**Debye temperature, elastic constant C11 and elastic constant C13 of crystals of space group P3m1 that contain tellurium**

Here are 14 crystals of space group P3m1 that contain tellurium, and for each one we've got the Debye temperature, elastic constant C11 and elastic constant C13, computed with Stillinger-Weber using LAMMPS 22 Jul 2025.

```
crystal       elastic Debye temperature (K)  C11 (GPa)  C13 (GPa)
Hg2TeS                                  154       68.9         39
Cd2Hg2Te3Se                             168       70.4         30
ZnCdHgTe3                               175       77.0         31
Cd2HgTe2Se                              185       75.3         30
Cd2HgTe2S                               194       76.8         32
Zn4Hg2Te3Se3                            204       90.6         41
Cd4Hg2TeSe5                             208       82.5         32
Zn3Cd3Te5Se                             209       81.5         33
Zn2Hg2TeSe2S                            213      102.1         48
ZnCd3TeSe3                              246       92.0         33
Cd3TeS2                                 261       92.8         31
Zn3CdTe2SeS                             268      124.2         46
Zn5HgTe3S3                              275      148.5         53
Zn6TeSeS4                               331      167.0         67
```

Roughly speaking, crystals with a higher elastic constant C11 tend to have a higher Debye temperature too. It doesn't hold for Zn4Hg2Te3Se3 compared with Zn3Cd3Te5Se. Its elastic constant C11 is higher (90.6 GPa against 81.5 GPa), yet its Debye temperature, at 204 K, is lower than that of Zn3Cd3Te5Se, at 209 K.